**Density of states near the Fermi level, degree of spin polarisation near the Fermi level and net spin moment per atom in a set of crystals that contain niobium**

This table collects optB88-vdW results for the density of states near the Fermi level, degree of spin polarisation near the Fermi level and net spin moment per atom of 6 crystals that contain niobium. I performed the calculations with SIESTA 5.4.2. Before these calculations, I relaxed the crystal structures with a different method, PBEsol. The mean atomic mass is taken from the formula of each crystal and does not come from the computations.

| crystal | structure | DOS within 0.2 eV of the Fermi level (states/eV per atom) | degree of spin polarisation (%) | net moment per atom (μB) | mean atomic mass (u) |
|---|---|---|---|---|---|
| TiNbCrN3 | P3m1 | 0.390 | 11 | 0.377 | 39.13 |
| NbCrWN3 | Imm2 | 0.403 | 26 | 0.463 | 61.79 |
| NbCrMoN3 | Imm2 | 0.435 | 23 | 0.451 | 47.15 |
| ZrNbCrN3 | Imm2 | 0.463 | 11 | 0.350 | 46.36 |
| TaNbCrN3 | Imm2 | 0.518 | 38 | 0.426 | 61.31 |
| NbCo | WC type | 1.332 | 6 | 0.252 | 75.92 |

In general, the degree of spin polarisation near the Fermi level is higher where the net spin moment per atom is larger, although the trend is not strict. An exception is found for NbCrWN3 and TaNbCrN3: the net spin moment per atom of NbCrWN3 is larger (0.463 μB against 0.426 μB), yet its degree of spin polarisation near the Fermi level is lower (26 % against 38 %).

Whether all of these crystals can actually be made is not addressed by the calculations, and some of them exist only on paper.